**Results for crystals of three elements: volume per atom, maximum zone-centre phonon frequency without LO shift, minimum direct gap and minimum optical phonon frequency**

For 12 crystals of three elements, the table gives the volume per atom, maximum zone-centre phonon frequency without LO shift, minimum direct gap and minimum optical phonon frequency. The values come from calculations with PBEsol, carried out in Quantum ESPRESSO 7.5.

```
crystal          structure  volume per atom (Å³)  max. phonon at Γ, no LO shift (cm⁻¹)  minimum direct gap (eV)  min. optical phonon at Γ (cm⁻¹)
Ba2BrN                R-3m                 28.41                                 348.8                    0.960                             60.7
In2CdSe4             P-42m                 28.13                                 210.0                    0.878                             49.9
NaLiTe              P4/nmm                 24.45                                 362.2                    2.289                             69.4
ZnSiAs2              I-42d                 21.36                                 392.3                    1.028                             72.9
ScPdSb        half-Heusler                 20.73                                 218.6                    1.204                            175.1
NbInPt        half-Heusler                 19.79                                 189.4                    0.520                            180.4
Al2BP3                P3m1                 17.42                                 704.7                    1.219                             88.6
YCuO2             P6_3/mmc                 15.04                                 736.8                    2.735                             36.4
CaZrO3    cubic perovskite                 13.74                                 609.4                    3.578                           -181.4
KHF2                I4/mcm                 13.27                                1786.2                    7.152                            103.0
Si3SnC4               P3m1                 11.66                                 906.8                    2.484                            111.1
Al3InN4              Pm-3m                  9.60                                 729.3                    3.216                            185.8
```

Where the minimum direct gap is larger, the maximum zone-centre phonon frequency without LO shift is usually higher too. Compare CaZrO3 with Si3SnC4. The minimum direct gap is 3.578 eV for CaZrO3 and 2.484 eV for Si3SnC4. The maximum zone-centre phonon frequency without LO shift, however, is 609.4 cm⁻¹ for CaZrO3 and 906.8 cm⁻¹ for Si3SnC4, so it is lower for CaZrO3. Among these crystals, KHF2 reaches the largest minimum direct gap. The crystal with the smallest minimum direct gap is NbInPt.

In the table of phonon frequencies, a negative value denotes an imaginary frequency. Such a frequency shows that the structure is not stable in this form.